Crystals that contain caesium: mean nearest-neighbour distance and density

Using PET-MAD-S 1.6 as implemented in UPET, we obtain the mean nearest-neighbour distance and density of 16 crystals that contain caesium, shown in the table. The calculations do not produce the mean atomic mass, which follows from the chemical formula.

```
crystal	mean nearest-neighbour distance (Å)	density (g/cm³)	mean atomic mass (u)
CsW2N6 (Fd-3m)	2.1578	6.1	65.0
CsAuBr3 (I4/mmm)	2.7668	5.4	113.9
CsSnPbI5 (Fmmm)	3.1758	5.3	136.7
CsSnPbBr5 (Fmmm)	2.9710	5.0	107.3
Cs2HgTe2 (Pbam)	3.1313	4.9	144.3
Cs4SnPb3I12 (Im-3m)	3.4111	4.6	139.7
CsSnI3 (cubic perovskite)	3.3689	4.4	126.5
Cs3BiAs2F18 (P-3)	1.9883	4.3	45.8
CsMo2BiO8 (P-3m1)	1.9266	4.2	55.1
Cs2MgH2F2 (I4/mmm)	2.2894	4.2	47.2
Cs2LiGaH4F2 (C2/m)	2.0558	3.8	38.5
CsBrF6 (R-3)	2.0363	3.8	40.9
CsLiMoO4 (I-4)	1.9866	3.5	42.8
Cs3Na2Cl5 (P4/mmm)	3.3242	3.5	62.2
CsH (rock salt)	3.1880	3.4	67.0
CsKSiF6 (F-43m)	2.0005	3.3	34.9
```

With 3.4111 Å, Cs4SnPb3I12 tops the table in mean nearest-neighbour distance, and CsMo2BiO8 comes last with 1.9266 Å. Crystals with a larger mean nearest-neighbour distance tend to have a higher mean atomic mass as well, although the trend is not strict. Cs2LiGaH4F2 departs from this trend: its mean nearest-neighbour distance is larger than that of CsMo2BiO8 (2.0558 Å against 1.9266 Å), yet its mean atomic mass is lower (38.5 u against 55.1 u). Another exception involves Cs3Na2Cl5 and CsAuBr3. The mean nearest-neighbour distance of Cs3Na2Cl5 is larger, at 3.3242 Å compared with 2.7668 Å, but its mean atomic mass of 62.2 u is lower than the 113.9 u of CsAuBr3.